For 13 crystals that contain tellurium, the table gives the density and mean nearest-neighbour distance obtained from PET-OMat-S+D3(BJ) calculations in UPET. Mean atomic masses in the table follow directly from the formulas and are not results of the calculations.

| crystal | structure | density (g/cm³) | mean atomic mass (u) | mean nearest-neighbour distance (Å) |
|---|---|---|---|---|
| W4TeSe7 | Pm | 9.502 | 118 | 2.55 |
| CdCu2SiTe4 | I-4 | 5.885 | 97 | 2.58 |
| Cd4TeSeS2 | Amm2 | 5.284 | 90 | 2.60 |
| Sb2As2Te3S3 | C2/m | 5.616 | 87 | 2.65 |
| Hg3TeSeS | P3m1 | 7.725 | 140 | 2.66 |
| Bi4Sb4Te3Se3S6 | Pm | 6.461 | 107 | 2.81 |
| In2Te5 | Cmc2_1 | 6.135 | 124 | 2.83 |
| MnBi2Te2Se2 | R3m | 7.454 | 127 | 2.87 |
| Bi4TeSe5 | C2/m | 7.710 | 136 | 2.92 |
| InBiTe3 | R3m | 7.408 | 141 | 3.02 |
| Rb2PtTe2 | Immm | 6.046 | 124 | 3.04 |
| BiTe | P-3m1 | 8.248 | 168 | 3.09 |
| Bi2Te3 | R3m | 7.795 | 160 | 3.10 |

Of all entries, Bi2Te3 shows the largest mean nearest-neighbour distance and W4TeSe7 the smallest, with 3.10 Å and 2.55 Å respectively. Taken over the whole table, a larger mean nearest-neighbour distance is mostly found together with a higher mean atomic mass.

The tendency does not hold for Hg3TeSeS and Rb2PtTe2. Of the two, Hg3TeSeS has the higher mean atomic mass (140 u against 124 u), while its mean nearest-neighbour distance is smaller: 2.66 Å against 3.04 Å. Likewise, W4TeSe7 has a higher mean atomic mass than Sb2As2Te3S3 (118 u and 87 u, respectively), but the mean nearest-neighbour distance of W4TeSe7 is smaller, at 2.55 Å against 2.65 Å.